Here we turn to 10 crystals that contain zirconium. Their density, mean nearest-neighbour distance and formation energy, as listed in the table, come from calculations with PET-OMat-S performed in UPET. Only the mean atomic mass is independent of the calculations. It is obtained from the formula of each crystal.

| crystal | structure | density (g/cm³) | mean nearest-neighbour distance (Å) | mean atomic mass (u) | formation energy (eV/atom) |
|---|---|---|---|---|---|
| ZrWSe5 | I4mm | 3.84 | 2.43 | 96 | -0.2554 |
| Sr3Zr3In2N2 | P-4m2 | 5.74 | 2.56 | 79 | -0.5417 |
| ZrNbW2N4 | Pmm2 | 11.70 | 2.18 | 76 | -0.7578 |
| ZrWN2 | R-3m | 11.35 | 2.21 | 76 | -0.8551 |
| ZrHf3Nb2N6 | P3m1 | 10.75 | 2.24 | 75 | -1.5267 |
| Zr2MoC | P6_3/mmc | 7.34 | 2.46 | 73 | -0.2308 |
| ZrHf2Cr2N5 | I4/mmm | 9.47 | 2.09 | 62 | -1.2387 |
| Zr6HfRuN8 | P2/m | 8.27 | 2.24 | 59 | -1.5208 |
| ZrAlSiC | R3m | 4.43 | 2.33 | 40 | -0.2531 |
| Zr2MnMoB8 | Pmmm | 6.27 | 2.00 | 35 | -0.6140 |

A higher density generally goes along with a lower formation energy in this table. The tendency is not without exceptions. Thus ZrNbW2N4 has a higher density than Zr6HfRuN8 (11.70 g/cm³ against 8.27 g/cm³), yet its formation energy is higher: -0.7578 eV/atom compared with -1.5208 eV/atom.

Taken together, the 6 crystals that contain nitrogen reach a mean density of 9.55 g/cm³. For the remaining crystals the mean is 5.47 g/cm³. At the upper end of the density values stands ZrNbW2N4 with 11.70 g/cm³. The lower end is held by ZrWSe5, with 3.84 g/cm³.